Here you will find calculated values of the estimated Vickers hardness, bulk modulus and maximum zone-centre phonon frequency without LO shift for 6 crystals that contain aluminium. The calculations were done with PET-MAD-S 1.6 in UPET.

| crystal | structure | estimated Vickers hardness (GPa) | bulk modulus (GPa) | max. phonon at Γ, no LO shift (cm⁻¹) |
|---|---|---|---|---|
| AlGaPN | Pmm2 | 10.75 | 124 | 576 |
| AlBSbAs | Pmm2 | 7.37 | 76 | 564 |
| Al2In4As5P | P3m1 | 4.60 | 62 | 420 |
| AlGa3SbAs3 | Pmm2 | 5.75 | 61 | 369 |
| Al2SbAs | P3m1 | 4.85 | 58 | 351 |
| Al2In3Sb3As2 | Imm2 | 3.90 | 52 | 333 |

In this table, the maximum zone-centre phonon frequency without LO shift and the bulk modulus put the crystals in identical order. AlGaPN has the highest bulk modulus in this set, 124 GPa, while Al2In3Sb3As2 has the lowest, 52 GPa.